The surface energy and mean nearest-neighbour distance of films with (10-10) faces, calculated

For 12 films with (10-10) faces, the table shows surface energy and mean nearest-neighbour distance. These are results of MACE-MPA-0+D3(BJ) calculations run in MACE.

| crystal | crystal structure | film | surface energy (J/m²) | mean nearest-neighbour distance (Å) |
|---|---|---|---|---|
| ScInO3(10-10) | P6_3/mmc | 12.0 Å | 1.38 | 2.075 |
| InCuO2(10-10) | R-3m | 5.7 Å | 1.40 | 1.891 |
| AlInO3(10-10) | P6_3/mmc | 11.3 Å | 1.26 | 1.920 |
| AlN(10-10) | wurtzite | 13.5 Å | 2.49 | 1.857 |
| AlIn5N6(10-10) | P31m | 5.2 Å | 1.78 | 2.033 |
| ScAl2Ga3N6(10-10) | P31m | 9.7 Å | 2.20 | 1.884 |
| Cs2ScCoBr6(10-10) | P-3m1 | 13.1 Å | 0.19 | 2.850 |
| BaNaP(10-10) | P-62m | 13.6 Å | 0.80 | 3.009 |
| ZnTe(10-10) | wurtzite | 7.4 Å | 0.37 | 2.600 |
| MgZn5O6(10-10) | P31m | 4.9 Å | 1.27 | 1.920 |
| InN(10-10) | wurtzite | 9.2 Å | 1.56 | 2.125 |
| ZnO(10-10) | wurtzite | 14.2 Å | 1.21 | 1.953 |

On the whole, the mean nearest-neighbour distance is smaller where the surface energy is higher. InN(10-10) goes against this. Its surface energy is higher than that of AlInO3(10-10) (1.56 J/m² against 1.26 J/m²), yet its mean nearest-neighbour distance is larger (2.125 Å against 1.920 Å). A further exception is AlIn5N6(10-10) against MgZn5O6(10-10). Its surface energy is higher, 1.78 J/m² to 1.27 J/m², but its mean nearest-neighbour distance, 2.033 Å, is larger than the 1.920 Å of MgZn5O6(10-10). Of the crystals listed, BaNaP(10-10) has the largest mean nearest-neighbour distance (3.009 Å). The smallest belongs to AlN(10-10) (1.857 Å).